## Point defects in crystals that contain selenium: defect formation energy, maximum shift of a host atom and outward shift of the neighbours

The values of defect formation energy, maximum shift of a host atom and outward shift of the neighbours in this table are calculated, not measured. They come from PET-OMat-S runs in UPET 0.3.1 for 8 point defects in crystals that contain selenium.

```
crystal,crystal structure,defect,defect formation energy (eV),max. shift of a host atom (Å),mean outward shift of neighbours (Å)
Zn4SeS3,P3m1,"S-on-Se antisite, cell of 32 atoms",-0.3,0.09,-0.08
Pb4TeSe2S,C2/m,"Te-on-S antisite, cell of 32 atoms",0.3,0.17,0.15
Zr2As3Se,P4mm,"As vacancy (8-fold site), cell of 23 atoms",0.4,0.17,-0.07
Mg2SnPbSe4,Pmm2,"Se vacancy (site 1 of 4), cell of 31 atoms",2.7,0.43,0.04
ZnHg3Te2Se2,Cm,"Te-on-Zn antisite, cell of 32 atoms",1.8,0.57,0.23
Ga2BiSe4,P4/nnc,"Ga vacancy (site 1 of 2), cell of 27 atoms",4.2,0.65,0.24
SrGa2Se4,Cccm,"Ga vacancy, cell of 27 atoms",3.4,0.72,-0.17
Cd2TeSe,P3m1,"Se vacancy, cell of 35 atoms",2.5,0.90,-0.04
```

Where the maximum shift of a host atom is larger, the defect formation energy is mostly higher too. The Se vacancy in Cd2TeSe has a larger maximum shift of a host atom than the Ga vacancy in Ga2BiSe4, at 0.90 Å against 0.65 Å. Yet its defect formation energy is lower, at 2.5 eV against 4.2 eV. Only neutral defects are considered. Their energies assume exchange of atoms with the pure elements.